## Crystals that contain antimony: band gaps

For 8 crystals that contain antimony I ran LDA calculations in GPAW 26.7.0. The table shows the resulting band gaps. Before these calculations, the geometries had already been relaxed with r2SCAN+rVV10. The mean atomic mass isn't a calculated result. It follows directly from the formula.

| crystal | mean atomic mass (u) | band gap (eV) |
|---|---|---|
| SnBiSbTe4 (C2/m) | 137.1 | 0.319 |
| Ge2BiSb3Te8 (Pm) | 124.3 | 0.277 |
| GeBiSbTe4 (Pm) | 130.5 | 0.276 |
| GeSnSb4Te8 (C2/m) | 121.4 | 0.257 |
| GeSb4Te6S (P-3m1) | 113.1 | 0.228 |
| GeSb4Te7 (P-3m1) | 121.1 | 0.221 |
| Ni2Sb2Se3S3 (R3) | 69.4 | 0.000 |
| InB2Sb3 (Fmm2) | 83.6 | 0.000 |

I get a mean band gap of 0.291 eV for the 3 crystals that contain bismuth and 0.141 eV for all others. As a rough trend, the entries with a larger band gap also have a higher mean atomic mass. I'd point to Ge2BiSb3Te8 and GeBiSbTe4 as one exception. The band gap is 0.277 eV for Ge2BiSb3Te8 and 0.276 eV for GeBiSbTe4, while the mean atomic mass is 124.3 u for Ge2BiSb3Te8 and 130.5 u for GeBiSbTe4, so the mean atomic mass of Ge2BiSb3Te8 is lower despite its larger band gap.

I should add that a calculation like this does not show whether all of these crystals can be made, and some exist only on paper.